Calculated band gaps for crystals of space group P4/mmm that contain chlorine

We calculated the band gaps of 7 crystals of space group P4/mmm that contain chlorine with HSE06@PBE, using GPAW, and collect the values below. Before these calculations, all structures were relaxed with a different method, PBE. No calculation was needed for the mean atomic mass, which follows from the formula.

| crystal | band gap (eV) | mean atomic mass (u) |
|---|---|---|
| NaSnBr2Cl | 0.925 | 67 |
| Cs2GePbCl6 | 2.063 | 76 |
| KTlCl2 | 3.598 | 79 |
| Cs2LiLaCl6 | 4.513 | 62 |
| CsCaI2Cl | 4.968 | 92 |
| Cs4RbBr2Cl3 | 5.503 | 88 |
| RbKCl2 | 6.163 | 49 |

Of all entries, RbKCl2 has the largest band gap, 6.163 eV, and NaSnBr2Cl the smallest, 0.925 eV. Across the table, the band gap and the mean atomic mass vary without a clear connection.